# Crystals that contain tantalum compared by electron–phonon coupling constant and Young's modulus

Take 10 crystals that contain tantalum. Their electron–phonon coupling constant and Young's modulus, as listed below, were obtained from r2SCAN calculations in the unnamed plane-wave code.

```json
[
  {"crystal": "TaMo2", "structure": "P-3m1", "electron–phonon coupling λ": 0.245, "Young's modulus (GPa)": 265.7},
  {"crystal": "TaAl6W", "structure": "Cmmm", "electron–phonon coupling λ": 0.542, "Young's modulus (GPa)": 255.5},
  {"crystal": "TaAlNiCu", "structure": "P4mm", "electron–phonon coupling λ": 0.627, "Young's modulus (GPa)": 185.9},
  {"crystal": "TaWMo2", "structure": "F-43m", "electron–phonon coupling λ": 0.244, "Young's modulus (GPa)": 304.0},
  {"crystal": "TaNbCN", "structure": "Pmm2", "electron–phonon coupling λ": 0.521, "Young's modulus (GPa)": 476.5},
  {"crystal": "Ta2CuW", "structure": "P4/mmm", "electron–phonon coupling λ": 0.723, "Young's modulus (GPa)": 175.2},
  {"crystal": "Ta2Ni", "structure": "I4/mcm", "electron–phonon coupling λ": 0.552, "Young's modulus (GPa)": 259.9},
  {"crystal": "TaNb2W", "structure": "Heusler", "electron–phonon coupling λ": 0.707, "Young's modulus (GPa)": 153.3},
  {"crystal": "Ta2NbCN2", "structure": "P-6m2", "electron–phonon coupling λ": 0.341, "Young's modulus (GPa)": 533.0},
  {"crystal": "TaN", "structure": "P-62m", "electron–phonon coupling λ": 0.115, "Young's modulus (GPa)": 494.2}
]
```

Now compare the electron–phonon coupling constant with the Young's modulus. Crystals whose electron–phonon coupling constant is larger mostly have a lower Young's modulus. This is a tendency, not a strict rule. Compare TaNbCN with TaMo2. The electron–phonon coupling constant is 0.521 for TaNbCN and 0.245 for TaMo2. The Young's modulus is 476.5 GPa for TaNbCN and 265.7 GPa for TaMo2. So here the trend breaks, since the Young's modulus of TaNbCN is higher. Ta2NbCN2 and TaWMo2 are another case. Compare the electron–phonon coupling constant first: 0.341 for Ta2NbCN2 and 0.244 for TaWMo2. So Ta2NbCN2 has the larger electron–phonon coupling constant. Now the Young's modulus: 533.0 GPa for Ta2NbCN2 and 304.0 GPa for TaWMo2. So the Young's modulus of Ta2NbCN2 is higher, which goes against the tendency. Now split the table. 3 crystals contain nitrogen. Their mean Young's modulus is 501.2 GPa. The others average 228.5 GPa.